The table lists 10 crystals that contain phosphorus with their band gap and mean nearest-neighbour distance, calculated with PBE+D3(BJ) in Quantum ESPRESSO 7.5. Band gaps from PBE+D3(BJ) are, as a rule, smaller than the measured gaps.

| crystal | structure | band gap (eV) | mean nearest-neighbour distance (Å) |
|---|---|---|---|
| InBPN | P-6m2 | 0.00 | 1.97 |
| AlB2P3 | P-6m2 | 0.00 | 2.01 |
| GaB3P2N2 | P3m1 | 0.00 | 1.85 |
| AlGa2B3P6 | P3m1 | 0.00 | 2.19 |
| In2PN | P-4m2 | 0.00 | 2.30 |
| Ga4PN3 | Imm2 | 0.30 | 1.97 |
| Rb5PH2 | P4/mmm | 0.43 | 2.91 |
| Al2PBr | R3m | 0.67 | 2.49 |
| Ga2PBr | R3m | 1.23 | 2.50 |
| AlP | zinc blende | 1.57 | 2.36 |

A tendency is seen for the band gap to be larger in crystals whose mean nearest-neighbour distance is larger. An exception is In2PN: its mean nearest-neighbour distance is larger than that of Ga4PN3 (2.30 Å against 1.97 Å), yet its band gap is smaller (0.00 eV against 0.30 eV). The tendency is also not followed by Rb5PH2 when compared with AlP. Although a larger mean nearest-neighbour distance is recorded for Rb5PH2 (2.91 Å, against 2.36 Å for AlP), its band gap of 0.43 eV is smaller than that of AlP, which is 1.57 eV. Split by whether they contain boron, the crystals give mean band gaps of 0.00 eV (4 crystals) and 0.70 eV (the rest).